## Table of defect formation energy and gap between filled and empty levels for point defects in crystals that contain tin

Listed here are 14 point defects in crystals that contain tin with their defect formation energy and gap between filled and empty levels, all calculated with PBE using VASP.

```
crystal     crystal structure                                                            defect  defect formation energy (eV)  gap between filled and empty levels (eV)
SiGe4SnN8                  P1                 Si-on-Ge antisite (site 3 of 4), cell of 28 atoms                         −2.28                                     1.397
SnS2                    I-42d                                  H interstitial, cell of 31 atoms                          0.86                                     0.000
Ge5Sn3                   P3m1                 Sn-on-Ge antisite (site 3 of 5), cell of 32 atoms                          0.32                                     0.000
SnSe2                       –                        Sn-on-Se antisite, sheet, cell of 36 atoms                          1.71                                     0.261
SnPbSeS                   R3m                               Sn-on-Se antisite, cell of 28 atoms                          2.05                                     0.000
Si7Sn                   P-4m2                 Sn-on-Si antisite (site 2 of 4), cell of 32 atoms                         −0.11                                     0.000
SnPbTe2                  C2/m                               Sn-on-Pb antisite, cell of 32 atoms                          0.26                                     0.341
Si2GeSn                 P-4m2                               Si-on-Ge antisite, cell of 32 atoms                          0.02                                     0.091
Sn2SeS3                     –  S-on-Sn antisite (next to 4 S and 2 Se), sheet, cell of 36 atoms                          2.73                                     1.181
Si5Sn                    P31m                                  H interstitial, cell of 37 atoms                          1.14                                     0.000
PtSn2Se3S3                  –  S-on-Sn antisite (next to 3 S and 3 Se), sheet, cell of 27 atoms                          2.46                                     1.034
Si5Ge6Sn                 P3m1                 Sn-on-Ge antisite (site 6 of 6), cell of 36 atoms                          0.35                                     0.000
Ge7Sn                    Pmm2                 Sn-on-Ge antisite (site 1 of 7), cell of 32 atoms                          0.27                                     0.000
Si5Ge5Sn2                P3m1                 Si-on-Ge antisite (site 2 of 5), cell of 36 atoms                          0.11                                     0.000
```

In this table the defect formation energy and the gap between filled and empty levels show no clear relation. Of the crystals listed, 4 contain selenium. Their mean defect formation energy is 2.24 eV, compared with 0.09 eV for the others.